The density of states near the Fermi level and work function of 7 films that contain aluminium are shown below. They were computed with VASP at the PBE level.

| crystal | crystal structure | film | DOS within 0.2 eV of the Fermi level (states/eV per atom) | work function (eV) |
|---|---|---|---|---|
| SrAlCdSi2(11-20) | P3m1 | 4.3 Å | 1.0 | 4.1 |
| La3Al2Ga3Sn(100) | – | 13 Å, Sn at the surface | 0.9 | 3.2 |
| TaAl(10-10) | R-3m | 4.2 Å | 0.8 | 4.0 |
| Ca3Mg2Al5Si5(11-20) | – | 10 Å, Mg at the surface | 0.5 | 4.5 |
| AlNi2As(010) | Pmc2_1 | 17.0 Å | 0.5 | 4.7 |
| Al3Ni2(10-10) | P-3m1 | 10.5 Å | 0.4 | 4.6 |
| Al10Cu3Ru2(101) | – | 10 Å, Ru at the surface | 0.4 | 4.6 |

The smallest work function is found for La3Al2Ga3Sn(100), with 3.2 eV. The largest is found for AlNi2As(010), with 4.7 eV. The density of states near the Fermi level and the work function tend to move in opposite directions. A higher density of states near the Fermi level usually goes with a smaller work function. Compare AlNi2As(010) and Al3Ni2(10-10). The density of states near the Fermi level is 0.5 states/eV per atom for AlNi2As(010) and 0.4 states/eV per atom for Al3Ni2(10-10). The work function is 4.7 eV for AlNi2As(010) and 4.6 eV for Al3Ni2(10-10). So AlNi2As(010) has the higher density of states near the Fermi level but the larger work function.